**Results for films with (100) faces that contain silicon: density of states near the Fermi level and work function**

For 8 films with (100) faces that contain silicon we calculated the density of states near the Fermi level and work function with LDA in SIESTA 5.4.2, and the results are in the table below. These calculations start from structures that had already been relaxed with PBE.

```
crystal	crystal structure	film	DOS within 0.2 eV of the Fermi level (states/eV per atom)	work function (eV)
NiRuSi4(100)	C2/m	12.5 Å	0.38	5.1
Mn2GaSi(100)	Pmn2_1	7.7 Å	0.68	4.7
TiNiSi(100)	P4/nmm	9.0 Å	0.94	4.2
WSiGe(100)	I4mm	8.2 Å	0.55	4.8
WMoSi2As2(100)	–	8 Å, As at the surface	0.73	4.9
Pt2SiGe(100)	–	8 Å, Ge at the surface	0.29	5.1
NiIrSi2(100)	Pmn2_1	5.2 Å	0.44	4.8
HfCoNiSi2(100)	I-4m2	3.7 Å	0.58	4.4
```

On the whole, the density of states near the Fermi level and the work function move in opposite directions: a higher density of states near the Fermi level tends to come with a smaller work function. The trend breaks for WMoSi2As2(100) and HfCoNiSi2(100). WMoSi2As2(100) has a density of states near the Fermi level of 0.73 states/eV per atom and HfCoNiSi2(100) one of 0.58 states/eV per atom, yet the work function is 4.9 eV for WMoSi2As2(100) and 4.4 eV for HfCoNiSi2(100), so larger for WMoSi2As2(100). In terms of density of states near the Fermi level, Pt2SiGe(100) sits at the low end with 0.29 states/eV per atom and TiNiSi(100) at the high end with 0.94 states/eV per atom.